**Table of volume per atom, effective electron mass and effective hole mass for crystals that contain tin**

The 14 crystals that contain tin in the table are listed with their volume per atom, effective electron mass and effective hole mass. These were obtained from calculations with rVV10 in the unnamed plane-wave code.

| crystal | volume per atom (Å³) | electron mass (mₑ) | hole mass (mₑ) |
|---|---|---|---|
| ScGeSnSbSeS4 (P3m1) | 23.764 | 0.6 | 0.75 |
| BaSnBr4 (P4/nmm) | 33.128 | 0.6 | 1.04 |
| MgGe2SnO4 (Amm2) | 16.609 | 0.5 | 1.40 |
| ZnGeSn2O4 (P4/nmm) | 16.308 | 0.5 | 1.37 |
| GeSnO2 (Cmc2_1) | 17.078 | 0.4 | 1.13 |
| Si4Sn4Te9S3 (P1) | 31.954 | 0.4 | 0.69 |
| Ge2SnPbSe3S (Cm) | 26.457 | 0.3 | 0.64 |
| SnO (Cmce) | 18.780 | 0.3 | 0.97 |
| Ge6Sn2TeSe6S (Cm) | 26.390 | 0.3 | 0.42 |
| GeSnS2 (P4mm) | 24.602 | 0.3 | 0.49 |
| GeSnBi2Sb2S8 (R3m) | 25.279 | 0.3 | 0.74 |
| Ge4SnTe4S (R3m) | 28.751 | 0.2 | 0.29 |
| Ge4SnTe4Se (R3m) | 29.330 | 0.2 | 0.27 |
| GeSnBi4Te8 (P-1) | 34.785 | 0.1 | 0.10 |

Crystals with a larger volume per atom mostly have a smaller effective hole mass. Compare BaSnBr4 with GeSnS2: the volume per atom is 33.128 Å³ and 24.602 Å³, so BaSnBr4 has the larger volume per atom. The effective hole mass of BaSnBr4 (1.04 mₑ) is nevertheless larger than that of GeSnS2 (0.49 mₑ). Another counterexample: the volume per atom is larger for Si4Sn4Te9S3 (31.954 Å³) than for Ge6Sn2TeSe6S (26.390 Å³), whereas the effective hole mass is larger for Si4Sn4Te9S3 (0.69 mₑ) than for Ge6Sn2TeSe6S (0.42 mₑ). Highest value of volume per atom: GeSnBi4Te8, 34.785 Å³. Lowest value: ZnGeSn2O4, 16.308 Å³.